The table below lists the maximum shift of a host atom and outward shift of the neighbours of 15 lithium vacancies, all calculated with PBEsol in VASP.

| crystal | crystal structure | defect | max. shift of a host atom (Å) | mean outward shift of neighbours (Å) |
|---|---|---|---|---|
| LiHg | R-3m | Li vacancy, cell of 31 atoms | 0.057 | -0.04 |
| LiYS2 | R-3m | Li vacancy, cell of 27 atoms | 0.076 | 0.07 |
| Li11Mg | P-6m2 | Li vacancy (site 3 of 6), cell of 47 atoms | 0.096 | -0.02 |
| LiAl2Ir | Heusler | Li vacancy, cell of 31 atoms | 0.097 | -0.10 |
| LiBr | I4/mmm | Li vacancy, +2% biaxial strain in the (001) plane, cell of 31 atoms | 0.116 | 0.09 |
| Li2TaNbO6 | R3 | Li vacancy (site 1 of 2), cell of 39 atoms | 0.128 | 0.10 |
| SrLiTiH6 | F-43m | Li vacancy, cell of 35 atoms | 0.149 | 0.03 |
| Li15Si4 | I-43d | Li vacancy (12-fold site), cell of 37 atoms | 0.161 | -0.06 |
| Li4TaAlO6 | Amm2 | Li vacancy (5-fold site), cell of 35 atoms | 0.185 | 0.11 |
| Li8TiO6 | P6_3cm | Li vacancy (5-fold site), cell of 29 atoms | 0.256 | 0.05 |
| Li3Sb | P6_3/mmc | Li vacancy (11-fold site), +2.4% biaxial strain in the (0001) plane, cell of 23 atoms | 0.258 | -0.07 |
| Li2CuSb | F-43m | Li vacancy (next to 4 Li and 4 Sb), cell of 31 atoms | 0.302 | -0.17 |
| Li7SbO6 | R3 | Li vacancy (site 3 of 3), cell of 27 atoms | 0.344 | 0.14 |
| LiMnO2 | Fddd | Li vacancy, cell of 31 atoms | 0.359 | 0.14 |
| Li2AlPd | F-43m | Li vacancy (next to 4 Al and 4 Li), cell of 63 atoms | 0.417 | -0.20 |

For the 5 crystals that contain oxygen, the outward shift of the neighbours averages 0.11 Å. The remaining entries average -0.05 Å. No clear relation between the outward shift of the neighbours and the maximum shift of a host atom is apparent in this table.